Band gap and layer spacing for a set of sheets that contain tellurium

The table lists band gap and layer spacing for 11 sheets that contain tellurium, calculated with LDA in VASP.

<table>
<tr><th>crystal</th><th>form</th><th>band gap (eV)</th><th>layer spacing (Å)</th></tr>
<tr><td>GeBi2Te4</td><td>2 layers</td><td>0.5</td><td>13.50</td></tr>
<tr><td>Bi2Te3</td><td>parallel, Te over Te</td><td>0.7</td><td>11.21</td></tr>
<tr><td>Sb2Te3</td><td>3 layers</td><td>0.2</td><td>9.88</td></tr>
<tr><td>Bi2Te2Se</td><td>parallel, Te over Te</td><td>0.5</td><td>9.76</td></tr>
<tr><td>Sb2TeSe2</td><td>parallel, Se over Te</td><td>0.4</td><td>9.40</td></tr>
<tr><td>InTe</td><td>3 layers</td><td>0.6</td><td>8.67</td></tr>
<tr><td>ZnPbTe2</td><td>2 layers</td><td>0.8</td><td>8.27</td></tr>
<tr><td>CdPbTe2</td><td>2 layers</td><td>0.7</td><td>8.17</td></tr>
<tr><td>Ga2TeSe</td><td>2 layers</td><td>0.9</td><td>8.04</td></tr>
<tr><td>HfTe2</td><td>3 layers</td><td>0.0</td><td>6.55</td></tr>
<tr><td>HfTeS</td><td>3 layers</td><td>0.0</td><td>6.20</td></tr>
</table>

Sorting the entries by band gap does not produce any clear trend in layer spacing.